Here are the volume per atom and minimum direct gap of 9 crystals of space group P-4m2, as obtained from AM05 calculations with Quantum ESPRESSO 7.5.

| crystal | volume per atom (Å³) | minimum direct gap (eV) |
|---|---|---|
| ZrHfO4 | 11.1 | 4.4 |
| HfTiO4 | 10.3 | 2.5 |
| ScNbO4 | 10.5 | 2.2 |
| YNbO4 | 11.4 | 2.1 |
| LaNbO4 | 12.4 | 2.1 |
| HfSnO4 | 11.3 | 2.0 |
| YGaN2 | 14.5 | 1.8 |
| MgCdTe2 | 34.3 | 1.5 |
| Si3Ge | 20.7 | 0.6 |

The extremes of the minimum direct gap are ZrHfO4 at 4.4 eV and Si3Ge at 0.6 eV. There is a tendency for the volume per atom to be smaller where the minimum direct gap is larger. LaNbO4 has a larger minimum direct gap than HfSnO4 (2.1 eV vs. 2.0 eV), yet the volume per atom of LaNbO4 is larger: 12.4 Å³ vs. 11.3 Å³.